**Calculated densities of states at the Fermi level of crystals that contain silicon**

We report the densities of states at the Fermi level of 13 crystals that contain silicon, calculated at the PBE level with FLEUR. The crystal structures were relaxed beforehand with PBEsol. The mean atomic mass is not a calculated result but follows directly from the formula.

| crystal | structure | DOS at the Fermi level (states/eV per atom) | mean atomic mass (u) |
|---|---|---|---|
| CoSi | P6_3/mmc | 0.847 | 43.5 |
| TaNbSi2 | R-3m | 0.609 | 82.5 |
| HfVCoSi2 | I-4m2 | 0.603 | 68.9 |
| HfCoPtSi2 | I-4m2 | 0.537 | 97.7 |
| CoIrRuSi6 | I4mm | 0.436 | 57.9 |
| NbSiC2 | P6_3mc | 0.414 | 36.3 |
| CoPdRuSi6 | I4mm | 0.390 | 48.3 |
| CoPtRuSi6 | I4mm | 0.382 | 58.2 |
| TiSi2 | Fddd | 0.377 | 34.7 |
| TiSi | Pnma | 0.255 | 38.0 |
| HfSi | rock salt | 0.254 | 103.3 |
| PdSi | I4/mcm | 0.244 | 67.3 |
| HfSi | Pnma | 0.197 | 103.3 |

The mean atomic mass does not follow the density of states at the Fermi level in any obvious way here. For TiSi and HfSi (rock salt), the density of states at the Fermi level is almost the same (0.255 states/eV per atom and 0.254 states/eV per atom), while the mean atomic mass differs markedly (38.0 u and 103.3 u).